**Crystals that contain carbon: shear modulus and elastic constant C44**

The table lists the shear modulus and elastic constant C44 of 9 crystals that contain carbon, as calculated with PET-MAD-S 1.6+D3(BJ) in UPET 0.3.1.

| crystal | shear modulus (GPa) | C44 (GPa) |
|---|---|---|
| ZrSiC2 (R3m) | 59.98 | 26.64 |
| VAlC2 (R3m) | 66.92 | 57.11 |
| HfSiC2 (P3m1) | 70.49 | 31.66 |
| HfSiC2 (P6_3mc) | 77.01 | 58.45 |
| GePbC2 (P3m1) | 80.87 | 64.68 |
| GePbC2 (P-4m2) | 85.14 | 108.36 |
| TiSiC2 (R3m) | 100.92 | 66.10 |
| SiSnC2 (P3m1) | 119.96 | 98.17 |
| Si4PbC5 (I-4m2) | 139.12 | 163.09 |

The highest shear modulus in the table is found for Si4PbC5 (139.12 GPa), the lowest for ZrSiC2 (59.98 GPa). A tendency is seen for the elastic constant C44 to be higher in crystals whose shear modulus is higher. This does not hold for HfSiC2 (P3m1) and VAlC2. The shear modulus of HfSiC2 (P3m1) is higher, 70.49 GPa against 66.92 GPa, while its elastic constant C44 is lower, 31.66 GPa against 57.11 GPa.